# Point defects in crystals that contain phosphorus: maximum gap near the Fermi level, distance to the site's neighbours and change in volume per atom

The unnamed code was used with PBE to calculate the maximum gap near the Fermi level, distance to the site's neighbours and change in volume per atom of the 10 point defects in crystals that contain phosphorus tabulated below.

| crystal | crystal structure | defect | max. gap near the Fermi level (eV) | mean distance to neighbours (Å) | change in volume (%) |
|---|---|---|---|---|---|
| LiMgP | P-62m | 16.7% Te | 0.3 | 2.9049 | 6.9 |
| GaInP2 | Pmn2_1 | Pb-doped, −2.25% biaxial strain in the (001) plane, cell of 32 atoms | 0.4 | 2.6821 | 2.1 |
| AlGa3P4 | Amm2 | Sn-doped, cell of 32 atoms | 1.3 | 2.5702 | 2.0 |
| GaP | zinc blende | 6.25% Mg | 1.5 | 2.4897 | 1.0 |
| SnP2O7 | P-1 | N-doped, cell of 40 atoms | 2.1 | 1.6253 | 0.2 |
| SrFe2P4O14 | P-1 | Ge-doped, cell of 42 atoms | 0.9 | 1.9077 | 0.1 |
| Al4SbAsP2 | Pm | Ge-doped, cell of 32 atoms | 0.5 | 2.4588 | 0.0 |
| BeCdSn2P4 | I-4 | In-doped, cell of 32 atoms | 0.7 | 2.5590 | -0.2 |
| GaInAsP | I2_12_12_1 | 12.5% Cd | 0.3 | 2.6112 | -0.2 |
| Al2Ga4As3P3 | Cm | C-doped, cell of 36 atoms | 0.9 | 2.0466 | -2.8 |

As a rule, though not without exception, a larger distance to the site's neighbours is accompanied by a smaller maximum gap near the Fermi level in this set. The trend does not hold for Sn-doped AlGa3P4 and Ge-doped Al4SbAsP2. Although Sn-doped AlGa3P4 has the larger distance to the site's neighbours of the two (2.5702 Å versus 2.4588 Å), its maximum gap near the Fermi level of 1.3 eV is larger than that of Ge-doped Al4SbAsP2 (0.5 eV). For GaP with 6.25% Mg and Ge-doped Al4SbAsP2, the distance to the site's neighbours is much the same, 2.4897 Å as against 2.4588 Å. The maximum gap near the Fermi level is not: 1.5 eV for GaP with 6.25% Mg and 0.5 eV for Ge-doped Al4SbAsP2.